Germanium-doped crystals that contain silicon: substitution energy, gap between filled and empty levels and change in volume per atom

The table lists the calculated substitution energy, gap between filled and empty levels and change in volume per atom of 16 germanium-doped crystals that contain silicon, obtained with r2SCAN in VASP.

| crystal | crystal structure | defect | substitution energy (eV) | gap between filled and empty levels (eV) | change in volume (%) |
|---|---|---|---|---|---|
| Zr3Si3N8 | R3 | Ge-doped, cell of 28 atoms | 7.01 | 0.28 | 4.77 |
| SrSiO3 | cubic perovskite | Ge-doped, cell of 40 atoms | 2.78 | 3.02 | 1.52 |
| Na2CdSiO4 | C222_1 | Ge-doped, cell of 32 atoms | 3.65 | 2.89 | 1.50 |
| ZnAg2SiO4 | Pc | Ge-doped, cell of 32 atoms | 3.63 | 0.88 | 1.44 |
| ScTaSi2O8 | I-4m2 | Ge-doped, cell of 36 atoms | 4.01 | 4.09 | 1.43 |
| KAlSiO4 | P31c | Ge-doped, cell of 42 atoms | 3.97 | 5.04 | 1.11 |
| SiC | P6_3mc | Ge-doped, cell of 32 atoms | 1.42 | 2.57 | 0.93 |
| CoSi | P2_13 | Ge-doped, cell of 32 atoms | 1.06 | 0.00 | 0.82 |
| CdSiP2 | I-42d | Ge-doped, cell of 32 atoms | 0.50 | 1.61 | 0.70 |
| ZrTiPt2Si2 | Pmn2_1 | Ge-doped, cell of 24 atoms | 0.59 | 0.00 | 0.68 |
| ZnSiAs2 | I-42d | Ge-doped, cell of 32 atoms | 0.21 | 1.28 | 0.62 |
| ZnCuAgSiTe4 | I-4 | Ge-doped, cell of 32 atoms | 0.03 | 0.17 | 0.61 |
| RuSi | P2_13 | Ge-doped, cell of 32 atoms | 0.86 | 0.25 | 0.60 |
| SrSi2 | P4_332 | Ge-doped, cell of 24 atoms | -0.12 | 0.00 | 0.58 |
| Si | R-3 | Ge-doped, cell of 32 atoms | 0.22 | 0.00 | 0.39 |
| Si3Sn | P-3m1 | Ge-doped, cell of 32 atoms | -0.05 | 0.09 | 0.38 |

In most cases the change in volume per atom is larger where the substitution energy is higher. Although the substitution energy of Ge-doped ScTaSi2O8 is higher than that of Ge-doped SrSiO3 (4.01 eV against 2.78 eV), its change in volume per atom is smaller (1.43 % against 1.52 %). Among these crystals the change in volume per atom is largest for Ge-doped Zr3Si3N8 (4.77 %) and smallest for Ge-doped Si3Sn (0.38 %).

Each defect is neutral, and its energy assumes that atoms are exchanged with the pure elements.